## A look at work function and density of states near the Fermi level in films that contain calcium

For 7 films that contain calcium, the work function and density of states near the Fermi level shown below come from calculations with PBE+D4, run in CP2K 2026.2. These values rest on structures that had already been relaxed with a different method, PBEsol.

```
crystal              crystal structure                     film  work function (eV)  DOS within 0.2 eV of the Fermi level (states/eV per atom)
CaN2(100)                       I4/mmm                    8.9 Å                 2.5                                                        0.6
Ca2GaSb(010)                      Amm2                    4.6 Å                 3.0                                                        0.9
CaLaCd2(110)                   Heusler                    5.4 Å                 3.1                                                        0.7
Ba2Ca3Al5Si5(11-20)                  –  10 Å, Ba at the surface                 3.2                                                        0.5
Sr2Ca3Al5Si5(11-20)                  –  10 Å, Sr at the surface                 3.9                                                        0.4
CaSi2(11-20)                 CdI2 type                    7.8 Å                 4.1                                                        0.3
Ca3Al5Cd2Si5(11-20)                  –  10 Å, Cd at the surface                 4.7                                                        0.5
```

As a rule, the work function falls as the density of states near the Fermi level rises in this table. Not every pair fits. With a density of states near the Fermi level of 0.5 states/eV per atom, Ca3Al5Cd2Si5(11-20) is ahead of Sr2Ca3Al5Si5(11-20) at 0.4 states/eV per atom, but its work function of 4.7 eV is larger than the 3.9 eV of Sr2Ca3Al5Si5(11-20). For work function, the 4 crystals that contain silicon average 4.0 eV, against 2.9 eV for the others.